We calculated the density and volume per atom for 12 crystals that contain gold, using PET-OMat-S in UPET, and collected the results in the table that follows.

| crystal | structure | density (g/cm³) | volume per atom (Å³) |
|---|---|---|---|
| AlAuO2 | P6_3/mmc | 9.3 | 11.44 |
| Cu4AuPd3 | Pmm2 | 11.4 | 13.99 |
| MgAuPd2 | P4_2/mmc | 11.0 | 16.32 |
| Li3Au5 | P3m1 | 12.2 | 17.06 |
| Au3Pd3Sn2 | R-3m | 13.1 | 18.15 |
| Li4InAuSn2 | R-3m | 6.5 | 18.42 |
| Co2NiAuSn4 | P2/m | 9.4 | 18.67 |
| Au3Sn | P6_3/mmc | 14.7 | 20.08 |
| ThCoAu | P6_3/mmc | 12.7 | 21.21 |
| YAuGe | P6_3mc | 9.4 | 21.22 |
| InCuAu2Sn4 | P2/m | 8.9 | 24.31 |
| InAu2Sb3 | Imm2 | 8.4 | 28.93 |

In this table the density and the volume per atom don't show any clear relation to each other. Dividing the mean atomic mass in u by the volume per atom in Å³ and multiplying by 1.6605 gives the density in g/cm³, since density is simply mass over volume per atom. Averaged over the 3 crystals that contain indium, the density is 7.9 g/cm³. For the remaining ones it is 11.5 g/cm³.